# Crystals that contain sulfur compared by elastic constant C44, transverse speed of sound and maximum zone-centre phonon frequency without LO shift

Using SIESTA with AM05, we computed the elastic constant C44, transverse speed of sound and maximum zone-centre phonon frequency without LO shift of 15 crystals that contain sulfur. The table summarizes the results.

```json
[
  {"crystal": "Zn6Se5S (P3m1)", "C44 (GPa)": 21.47, "transverse speed of sound (km/s)": 2.2, "max. phonon at Γ, no LO shift (cm⁻¹)": 339},
  {"crystal": "PbS (rock salt)", "C44 (GPa)": 19.42, "transverse speed of sound (km/s)": 2.1, "max. phonon at Γ, no LO shift (cm⁻¹)": 83},
  {"crystal": "GeSn2S3 (P-3m1)", "C44 (GPa)": 58.02, "transverse speed of sound (km/s)": 2.7, "max. phonon at Γ, no LO shift (cm⁻¹)": 239},
  {"crystal": "HgS (zinc blende)", "C44 (GPa)": 29.44, "transverse speed of sound (km/s)": 1.6, "max. phonon at Γ, no LO shift (cm⁻¹)": 189},
  {"crystal": "MgHgS2 (R3m)", "C44 (GPa)": 14.22, "transverse speed of sound (km/s)": 1.9, "max. phonon at Γ, no LO shift (cm⁻¹)": 326},
  {"crystal": "Al5AuS8 (F-43m)", "C44 (GPa)": 49.24, "transverse speed of sound (km/s)": 3.1, "max. phonon at Γ, no LO shift (cm⁻¹)": 475},
  {"crystal": "Sn5Te4S (I4/mmm)", "C44 (GPa)": 16.00, "transverse speed of sound (km/s)": 2.1, "max. phonon at Γ, no LO shift (cm⁻¹)": 178},
  {"crystal": "LiAl5S8 (F-43m)", "C44 (GPa)": 57.05, "transverse speed of sound (km/s)": 3.9, "max. phonon at Γ, no LO shift (cm⁻¹)": 474},
  {"crystal": "Ge3SeS2 (P-3m1)", "C44 (GPa)": 69.24, "transverse speed of sound (km/s)": 3.2, "max. phonon at Γ, no LO shift (cm⁻¹)": 252},
  {"crystal": "Hg4Se3S (P3m1)", "C44 (GPa)": 10.83, "transverse speed of sound (km/s)": 1.3, "max. phonon at Γ, no LO shift (cm⁻¹)": 258},
  {"crystal": "Cu2PbS2 (I4/mmm)", "C44 (GPa)": 22.49, "transverse speed of sound (km/s)": 1.9, "max. phonon at Γ, no LO shift (cm⁻¹)": 297},
  {"crystal": "SrCu2S2 (I4/mmm)", "C44 (GPa)": 21.59, "transverse speed of sound (km/s)": 2.5, "max. phonon at Γ, no LO shift (cm⁻¹)": 309},
  {"crystal": "Zn2HgS3 (P3m1)", "C44 (GPa)": 23.17, "transverse speed of sound (km/s)": 2.2, "max. phonon at Γ, no LO shift (cm⁻¹)": 331},
  {"crystal": "Pb3SeS2 (P-3m1)", "C44 (GPa)": 47.93, "transverse speed of sound (km/s)": 2.0, "max. phonon at Γ, no LO shift (cm⁻¹)": 228},
  {"crystal": "CdCuS2 (P3m1)", "C44 (GPa)": 11.07, "transverse speed of sound (km/s)": 1.8, "max. phonon at Γ, no LO shift (cm⁻¹)": 317}
]
```

As the transverse speed of sound rises, the elastic constant C44 mostly rises too, though not in every case. Compare Sn5Te4S and HgS: Sn5Te4S has the higher transverse speed of sound, 2.1 km/s against 1.6 km/s, yet its elastic constant C44 of 16.00 GPa is lower than the 29.44 GPa found for HgS.

SrCu2S2 is another exception: its transverse speed of sound of 2.5 km/s is higher than the 2.0 km/s of Pb3SeS2, yet its elastic constant C44 of 21.59 GPa is lower than the 47.93 GPa of Pb3SeS2. The highest elastic constant C44 in the table belongs to Ge3SeS2 (69.24 GPa), the lowest to Hg4Se3S (10.83 GPa).